Results for crystals of two elements: elastic constant C11, Young's modulus, elastic constant C12 and elastic constant C44

The following values are calculated, not measured: elastic constant C11, Young's modulus, elastic constant C12 and elastic constant C44 for 14 crystals of two elements, obtained with rigid-ion Morse in LAMMPS.

```
crystal    structure  C11 (GPa)  Young's modulus (GPa)  C12 (GPa)  C44 (GPa)
SnO2           Fd-3m         86                     40       71.7       22.4
GeO2           Fd-3m        140                     91      105.3       51.4
SiO2           Fd-3m        169                    140      111.6       79.7
MgO      zinc blende        136                     83      114.2       57.9
ZrO2        fluorite        673                    412      118.1      111.0
SiO2        P4_2/mnm        458                    373      127.2      129.3
SiO2          rutile        458                    373      127.2      129.3
SnO2            Pa-3        418                    326      136.1      121.9
TiO2            Pa-3        388                    277      164.3      102.5
GeO2          rutile        435                    412      184.0      168.9
SnO2          rutile        302                    296      188.1      125.5
SnO2        P4_2/mnm        302                    296      188.1      125.5
Al2O3            R-3        478                    306      218.1       95.6
ZrO2          rutile        335                    302      247.8      119.2
```

The Young's modulus falls at every step of the series SiO2 (Fd-3m) 140 GPa, GeO2 (Fd-3m) 91 GPa, SnO2 (Fd-3m) 40 GPa, in which one element descends its group. As a rule, though not without exceptions, a higher Young's modulus goes together with a higher elastic constant C11 in this table. Compare GeO2 (rutile) with Al2O3. The Young's modulus is 412 GPa for GeO2 (rutile) and 306 GPa for Al2O3, so it is higher for GeO2 (rutile), yet the elastic constant C11 of GeO2 (rutile), 435 GPa, is lower than the 478 GPa of Al2O3.